The table below gives calculated values of the maximum shift of a host atom and defect formation energy for 8 hydrogen interstitials in crystals that contain fluorine. All calculations used SevenNet-l3i5 as implemented in SevenNet.

| crystal | crystal structure | defect | max. shift of a host atom (Å) | defect formation energy (eV) |
|---|---|---|---|---|
| MgF2 | P4_2/mnm | H interstitial, cell of 25 atoms | 0.2 | 3.684 |
| K2Na3F5 | R-3m | H interstitial, cell of 31 atoms | 0.2 | 2.950 |
| BaSr3F8 | Pm-3m | H interstitial, cell of 25 atoms | 0.0 | 2.398 |
| SrF2 | fluorite | H interstitial, cell of 25 atoms | 0.0 | 2.393 |
| Mg3CdF8 | Pmmm | H interstitial, cell of 37 atoms | 0.6 | 1.951 |
| PbClF | P4/nmm | H interstitial, cell of 25 atoms | 0.5 | 1.274 |
| CaCuF4 | I4/mcm | H interstitial, cell of 25 atoms | 1.1 | 0.150 |
| Na3HfF8 | Cmcm | H interstitial, cell of 25 atoms | 0.5 | -3.572 |

Across the table, maximum shift of a host atom and defect formation energy broadly move in opposite directions. Exceptions do occur. The H interstitial in MgF2 has a larger maximum shift of a host atom than the H interstitial in BaSr3F8 (0.2 Å against 0.0 Å), yet its defect formation energy is higher (3.684 eV against 2.398 eV). Here, the defects carry no charge, and the energies refer to exchange of atoms with the pure elements.